**Elemental crystals compared by Debye temperature, Poisson's ratio and maximum zone-centre phonon frequency without LO shift**

Computed with LDA (GPAW): Debye temperature, Poisson's ratio and maximum zone-centre phonon frequency without LO shift for 6 elemental crystals.

```
crystal  structure  elastic Debye temperature (K)  Poisson's ratio  max. phonon at Γ, no LO shift (cm⁻¹)
Se          P3_121                            246            0.234                                197.91
Ge         diamond                            357            0.220                                295.22
Al        P6_3/mmc                            436            0.338                                321.43
Ti          P6/mmm                            464            0.295                                224.65
Si         diamond                            631            0.232                                513.57
C          diamond                           2260            0.082                               1324.67
```

C has the highest maximum zone-centre phonon frequency without LO shift (1324.67 cm⁻¹), Se the lowest (197.91 cm⁻¹). Crystals with a higher Debye temperature mostly have a higher maximum zone-centre phonon frequency without LO shift too. Compare Ti and Ge: the Debye temperature of Ti is higher (464 K against 357 K), while its maximum zone-centre phonon frequency without LO shift is lower (224.65 cm⁻¹ against 295.22 cm⁻¹).